### Ionisation energy and maximum atomic spin moment computed for sheets that contain chromium

This file covers 7 sheets that contain chromium. Their ionisation energy and maximum atomic spin moment are results of calculations with rVV10 in the unnamed code, not measured values.

```
crystal	form	ionisation energy (eV)	max. spin moment of an atom (μB)
CrH2O2	2 layers	2.8	2.97
Cr2SiGeTe6	single layer	5.1	2.99
CrSiTe3	3 layers	5.2	3.00
Cr2SiGeSe6	single layer	5.8	2.84
CrClO	2 layers	5.9	2.40
CrSBr	2 layers	5.9	2.69
CrCl3	2 layers	6.8	2.64
```

Within the table, the ionisation energy is highest for CrCl3, at 6.8 eV, and lowest for CrH2O2, at 2.8 eV. The maximum atomic spin moment and the ionisation energy broadly move in opposite directions: where the maximum atomic spin moment is larger, the ionisation energy is usually lower. One case that departs from this is CrSiTe3, whose maximum atomic spin moment of 3.00 μB exceeds the 2.97 μB of CrH2O2, while its ionisation energy of 5.2 eV is higher than the 2.8 eV of CrH2O2. A similar maximum atomic spin moment does not imply a similar ionisation energy: CrH2O2 (2.97 μB, 2.8 eV) and Cr2SiGeTe6 (2.99 μB, 5.1 eV) are an example.